Table of effective hole mass and formation energy for a set of crystals that contain selenium

The table below lists the effective hole mass and formation energy of 11 crystals that contain selenium, all calculated with optB88-vdW in CP2K 2026.2.

| crystal | structure | hole mass (mₑ) | formation energy (eV/atom) |
|---|---|---|---|
| WMoTe2Se2 | P-6m2 | 1.08 | -0.33 |
| HfPtSe2S2 | Pm | 0.84 | -1.01 |
| Hf3SeS5 | R3 | 0.69 | -1.80 |
| Sn3Se2S4 | P-3m1 | 0.68 | -0.40 |
| GeSn3Se3S5 | Pm | 0.67 | -0.35 |
| Pb5Te2SeS2 | I4mm | 0.34 | -0.55 |
| Hf3Se5S | R3 | 0.34 | -1.52 |
| Ge2Sn2TeSe2S | Pm | 0.32 | -0.34 |
| HfSeS | P2/m | 0.28 | -1.63 |
| HfSeS | P-3m1 | 0.27 | -1.66 |
| Sn5Te2SeS2 | I4mm | 0.26 | -0.40 |

The largest effective hole mass belongs to WMoTe2Se2 and the smallest effective hole mass to Sn5Te2SeS2, with 1.08 mₑ and 0.26 mₑ respectively. In this table, the formation energy and the effective hole mass show no clear relation to each other.